Each of the 8 point defects in crystals that contain selenium in the table was calculated with PBEsol in Quantum ESPRESSO, and the columns give the density of states near the Fermi level and distance to the site's neighbours that came out.

```json
[
  {"crystal": "HfTeSe", "crystal structure": "–", "defect": "8.33% Sb, sheet", "DOS within 0.4 eV of the Fermi level (states/eV per atom)": 0.2, "mean distance to neighbours (Å)": 2.816},
  {"crystal": "Zr2SeC", "crystal structure": "R-3m", "defect": "Pb-doped, cell of 28 atoms", "DOS within 0.4 eV of the Fermi level (states/eV per atom)": 0.3, "mean distance to neighbours (Å)": 2.501},
  {"crystal": "HfSnSe4", "crystal structure": "–", "defect": "25% In, sheet", "DOS within 0.4 eV of the Fermi level (states/eV per atom)": 0.3, "mean distance to neighbours (Å)": 2.758},
  {"crystal": "TiSe2", "crystal structure": "–", "defect": "25% Sb, sheet", "DOS within 0.4 eV of the Fermi level (states/eV per atom)": 0.4, "mean distance to neighbours (Å)": 2.682},
  {"crystal": "ZrTiSeC", "crystal structure": "R3m", "defect": "S-doped, cell of 28 atoms", "DOS within 0.4 eV of the Fermi level (states/eV per atom)": 0.4, "mean distance to neighbours (Å)": 2.671},
  {"crystal": "YSe", "crystal structure": "I4/mmm", "defect": "I-doped, −2.4% biaxial strain in the (001) plane, cell of 32 atoms", "DOS within 0.4 eV of the Fermi level (states/eV per atom)": 0.5, "mean distance to neighbours (Å)": 2.963},
  {"crystal": "NbSeS", "crystal structure": "–", "defect": "25% Br, sheet", "DOS within 0.4 eV of the Fermi level (states/eV per atom)": 0.5, "mean distance to neighbours (Å)": 2.673},
  {"crystal": "Cu3Ag2Se4", "crystal structure": "P-43m", "defect": "Ca-doped, cell of 36 atoms", "DOS within 0.4 eV of the Fermi level (states/eV per atom)": 0.6, "mean distance to neighbours (Å)": 2.564}
]
```

Taken side by side, the distance to the site's neighbours and the density of states near the Fermi level of these crystals scatter without a clear pattern. In the distance to the site's neighbours column the two ends are I-doped YSe and Pb-doped Zr2SeC: I-doped YSe has the largest distance to the site's neighbours with 2.963 Å, and Pb-doped Zr2SeC the smallest distance to the site's neighbours with 2.501 Å.